Computed Fermi velocity and density of states near the Fermi level for crystals of three elements

For 9 crystals of three elements we calculated the Fermi velocity and density of states near the Fermi level with LDA, using Elk 10.4.9. The results are collected in the table below. The geometries were taken from earlier relaxations performed with PBEsol. Unlike the other columns, the mean atomic mass is obtained from the formula rather than from the calculations.

\begin{tabular}{lrrrr}
\hline
crystal & structure & mean atomic mass (u) & mean Fermi velocity (×10⁵ m/s) & DOS within 0.2 eV of the Fermi level (states/eV per atom) \\
\hline
TaNbMo2 & P2/m & 116.44 & 6.421 & 0.634 \\
KAg2Sb & Heusler & 94.15 & 7.095 & 0.168 \\
ScAlAg2 & Heusler & 71.92 & 5.830 & 0.410 \\
LaNi2Si & R-3m & 71.10 & 4.256 & 0.701 \\
LiInSe & P4/mmm & 66.91 & 7.224 & 0.343 \\
NbTeF2 & P4/mmm & 64.63 & 4.683 & 0.562 \\
AlGaCu & Pmmm & 53.42 & 10.317 & 0.333 \\
TiAl2Ag & I-4m2 & 52.43 & 3.763 & 0.765 \\
Ti2CN & P-6m2 & 30.44 & 4.495 & 0.355 \\
\hline
\end{tabular}

Of the crystals considered, AlGaCu has the highest Fermi velocity, at 10.317 ×10⁵ m/s, whereas TiAl2Ag, at 3.763 ×10⁵ m/s, has the lowest. In general, the Fermi velocity tends to be lower where the density of states near the Fermi level is higher. The comparison of TaNbMo2 with Ti2CN runs counter to this trend. Although TaNbMo2 has the higher density of states near the Fermi level of the two (0.634 states/eV per atom against 0.355 states/eV per atom), its Fermi velocity is higher (6.421 ×10⁵ m/s against 4.495 ×10⁵ m/s).